This table covers 8 films that contain tungsten. Listed are mean nearest-neighbour distance, ionisation energy and surface energy, calculated at the r2SCAN level with the unnamed code.

```
crystal,crystal structure,film,mean nearest-neighbour distance (Å),ionisation energy (eV),surface energy (J/m²)
WPbO4(001),I4_1/a,9.0 Å,1.91,7.3,0.4
CuWO4(001),P2/c,10.0 Å,1.83,7.7,1.0
NiWO4(110),P2/c,10.6 Å,1.86,7.8,1.0
SrW2O6(010),C2/m,13.2 Å,1.93,6.2,1.0
WMoN2(11-20),P3m1,5.9 Å,1.96,4.1,1.3
WSiO4(100),Cmmm,12.7 Å,1.81,5.4,1.4
AlWO4(110),C2/m,14.5 Å,1.87,5.6,1.6
Rh2WO6(001),P4_2/mnm,4.5 Å,1.90,4.9,2.1
```

Ionisation energy and surface energy tend to move in opposite directions: where ionisation energy is higher, surface energy is usually lower. Compare NiWO4(110) and WPbO4(001): NiWO4(110) has the higher ionisation energy (7.8 eV, 7.3 eV), yet its surface energy of 1.0 J/m² is higher than that of WPbO4(001), 0.4 J/m². Values of ionisation energy range from 4.1 eV for WMoN2(11-20) to 7.8 eV for NiWO4(110).